Computed density of states near the Fermi level and Fermi velocity for a set of crystals that contain zirconium

Using GPAW, we computed the density of states near the Fermi level and Fermi velocity of 8 crystals that contain zirconium at the PBEsol level. The results are listed in the table. All calculations were performed on structures that had previously been relaxed with PBE. The mean atomic mass is determined by the composition and is therefore not an outcome of the calculations.

| crystal | structure | DOS within 0.2 eV of the Fermi level (states/eV per atom) | mean Fermi velocity (×10⁵ m/s) | mean atomic mass (u) |
|---|---|---|---|---|
| ZrVN2 | P-6m2 | 0.509 | 2.988 | 42.5 |
| ZrNbSiC | R3m | 0.705 | 3.411 | 56.1 |
| ZrMoN2 | R-3m | 0.548 | 4.755 | 53.8 |
| NaZrS2 | R3m | 0.414 | 4.831 | 44.6 |
| ZrHfGe2 | Immm | 0.408 | 4.929 | 103.7 |
| LiZrS2 | R3m | 0.381 | 5.165 | 40.6 |
| ZrGa3 | I4/mmm | 0.287 | 7.225 | 75.1 |
| Zr2CN | R-3m | 0.256 | 8.052 | 52.1 |

The Fermi velocity ranges from 2.988 ×10⁵ m/s for ZrVN2 to 8.052 ×10⁵ m/s for Zr2CN. A higher Fermi velocity is, for most of the crystals, accompanied by a lower density of states near the Fermi level. This trend is not without exceptions. ZrNbSiC has a higher Fermi velocity than ZrVN2 (3.411 ×10⁵ m/s against 2.988 ×10⁵ m/s), yet its density of states near the Fermi level is higher (0.705 states/eV per atom against 0.509 states/eV per atom).